Here are 7 sheets that contain selenium. For each one the table gives the electron affinity and band gap. These are calculated values, from HSE06@PBE runs in GPAW 26.7.0. Before these calculations, each crystal structure had been relaxed with rev-vdW-DF2.

| crystal | form | electron affinity (eV) | band gap (eV) |
|---|---|---|---|
| PtSn3Se8 | single layer | 4.8 | 1.4 |
| ZrSe2 | 2 layers | 4.8 | 1.2 |
| ZrSeS | single layer | 4.7 | 1.6 |
| Sb4Te3Se3 | 2 layers | 4.5 | 0.5 |
| Sb4Te5Se | 2 layers | 4.3 | 0.5 |
| PbSe | 4 layers | 3.4 | 1.4 |
| WSe2 | turned 180°, Se over a hollow | 3.3 | 2.0 |

The electron affinity says little about the band gap here. The two do not follow each other in any clear way.